Calculated band gaps of crystals that contain iodine

For 11 crystals that contain iodine, the band gaps come from calculations with HSE06 in VASP 6.6.1. The table collects them. All structures come from an earlier relaxation with PBE+D3(BJ). The calculations do not give the mean atomic mass. It is derived from the formula of each crystal.

\begin{tabular}{lrrr}
\hline
crystal & structure & mean atomic mass (u) & band gap (eV) \\
\hline
LaYGeI2 & R3m & 110.85 & 0.64 \\
TiSnI8 & P2 & 118.18 & 1.15 \\
NbIBrO & C2 & 78.93 & 1.77 \\
HfTiI8 & P2 & 124.16 & 1.85 \\
Sb4Se3SI4 & Pm & 105.30 & 1.89 \\
Sb2SeSI2 & Pmc2\_1 & 101.39 & 1.91 \\
NiICl & R3m & 73.68 & 2.03 \\
Ag4I2BrCl & I4mm & 100.08 & 2.16 \\
Ag2ICl & P4mm & 94.52 & 2.51 \\
Bi3SbI12 & R3 & 141.97 & 2.78 \\
NdIO & P4/nmm & 95.71 & 3.50 \\
\hline
\end{tabular}

The band gap does not follow the mean atomic mass in any clear way here. The largest band gap belongs to NdIO, at 3.50 eV. The smallest belongs to LaYGeI2, at 0.64 eV.

These calculations do not show whether all of these crystals can be made. Some exist only on paper.